# Volume per atom, formation energy and band gap of crystals of space group P6_3mc that contain iodine

Listed are 6 crystals of space group P6_3mc that contain iodine together with their volume per atom, formation energy and band gap. The values were calculated in VASP 6.6.1 with PBE+D3(BJ). The mean atomic mass in the table is not a result of the calculations but follows directly from the chemical formula. Band gaps from PBE+D3(BJ) usually underestimate the measured values.

```
crystal,volume per atom (Å³),formation energy (eV/atom),band gap (eV),mean atomic mass (u)
MoPI,19.88,-0.14,0.0,85
WPI,19.95,0.01,0.0,114
In2SbI,40.10,-0.13,0.5,120
CdI2,35.42,-0.86,2.2,122
PbI2,41.90,-0.93,2.2,154
BiTeI,37.22,-0.50,1.2,154
```

A tendency can be seen for the band gap to be smaller in those crystals whose formation energy is higher. An exception is In2SbI compared with MoPI: its formation energy is higher, -0.13 eV/atom against -0.14 eV/atom, yet its band gap, 0.5 eV, is larger than the 0.0 eV of MoPI.